# Crystals that contain oxygen: density and band gap

The following table contains calculated values: the density and band gap of 7 crystals that contain oxygen, obtained with PBE+D4 in VASP 6.6.1.

```json
[
  {"crystal": "SiO2", "structure": "I4/mmm", "density (g/cm³)": 1.87, "band gap (eV)": 5.4},
  {"crystal": "GdO", "structure": "zinc blende", "density (g/cm³)": 7.48, "band gap (eV)": 0.0},
  {"crystal": "SnO", "structure": "P4/nmm", "density (g/cm³)": 6.50, "band gap (eV)": 0.2},
  {"crystal": "SnO", "structure": "rock salt", "density (g/cm³)": 6.85, "band gap (eV)": 1.1},
  {"crystal": "MgO", "structure": "zinc blende", "density (g/cm³)": 2.79, "band gap (eV)": 3.6},
  {"crystal": "CdO", "structure": "rock salt", "density (g/cm³)": 8.01, "band gap (eV)": 0.0},
  {"crystal": "Al2O3", "structure": "P-6m2", "density (g/cm³)": 3.27, "band gap (eV)": 4.5}
]
```

In general, a larger band gap goes together with a lower density. An exception is SnO (rock salt). Its band gap of 1.1 eV exceeds the 0.2 eV of SnO (P4/nmm), but its density, 6.85 g/cm³, is higher than that of SnO (P4/nmm), 6.50 g/cm³. Of the crystals listed, CdO has the highest density, 8.01 g/cm³, and SiO2 the lowest, 1.87 g/cm³.